Computed maximum zone-centre phonon frequency without LO shift and lattice parameter c of crystals of the WC type

For 9 crystals of the WC type, the table gives the maximum zone-centre phonon frequency without LO shift and lattice parameter c. These values come from calculations with PET-OMat-S, carried out in UPET 0.3.1.

```
crystal  max. phonon at Γ, no LO shift (cm⁻¹)   c (Å)
CoRh                                    256.2  4.1677
TaP                                     364.3  3.3449
LiPd                                    380.4  4.1722
VAl                                     356.2  4.4156
MoC                                     585.6  2.8247
TaAl                                    356.5  4.6220
NbAl                                    367.1  4.6116
AlW                                     370.0  4.4655
ZnPt                                    217.9  4.1929
```

No crystal in the table exceeds MoC in maximum zone-centre phonon frequency without LO shift, which reaches 585.6 cm⁻¹ there, and none falls below ZnPt, at 217.9 cm⁻¹. Knowing the maximum zone-centre phonon frequency without LO shift of a crystal in this table tells us little about its lattice parameter c. TaP and AlW have nearly the same maximum zone-centre phonon frequency without LO shift, 364.3 cm⁻¹ and 370.0 cm⁻¹, yet their lattice parameters c differ clearly: 3.3449 Å against 4.4655 Å.